**Computed density, shear modulus, elastic constant C33 and elastic constant C44 across crystals that contain copper**

For 17 crystals that contain copper we calculated the density, shear modulus, elastic constant C33 and elastic constant C44 with PET-OMat-S in UPET, and the results are in the table below.

| crystal | density (g/cm³) | shear modulus (GPa) | C33 (GPa) | C44 (GPa) |
|---|---|---|---|---|
| CaCu2GeSe4 (I-42m) | 4.7 | 14 | 42.38 | 22 |
| Cu2PbPN (P4/mmm) | 7.7 | 17 | 70.84 | 1 |
| Cu2AuAsS4 (P-42m) | 5.5 | 19 | 83.46 | 26 |
| LaCu4Pd (R3m) | 8.5 | 29 | 110.33 | 35 |
| Al4CuRu (I422) | 4.8 | 30 | 149.31 | 42 |
| TiCu2Ag (I-4m2) | 8.1 | 31 | 147.25 | 74 |
| Al6Cu2Ru (P-3m1) | 4.4 | 36 | 160.37 | 36 |
| TiNi2Cu (R3m) | 7.7 | 40 | 289.04 | 40 |
| ZrCuSn2 (P4/nmm) | 8.0 | 42 | 122.81 | 41 |
| Ni2CuMo (P-6m2) | 9.2 | 46 | 309.99 | 70 |
| AlNiCu2 (R-3m) | 7.2 | 53 | 256.14 | 53 |
| FeCuSn2O6 (R3) | 6.3 | 58 | 177.35 | 44 |
| Ti2Al2Ni2CuRu (P4mm) | 6.6 | 61 | 197.01 | 72 |
| LaCoCuSi2 (I-4m2) | 6.3 | 63 | 155.52 | 80 |
| Ta7Cu6 (R-3m) | 13.9 | 69 | 277.80 | 67 |
| Co5NiCu2 (P4/mmm) | 9.0 | 77 | 223.86 | 118 |
| Co7Cu (P4/mmm) | 9.0 | 88 | 242.03 | 131 |

On the whole, the elastic constant C44 and the shear modulus go up together: a higher elastic constant C44 tends to come with a higher shear modulus. TiCu2Ag and FeCuSn2O6 do not follow this. The elastic constant C44 of TiCu2Ag is higher (74 GPa versus 44 GPa), but its shear modulus of 31 GPa is lower than the 58 GPa of FeCuSn2O6. Averaged over the 3 crystals that contain cobalt, the shear modulus is 76 GPa. For the rest it is 39 GPa.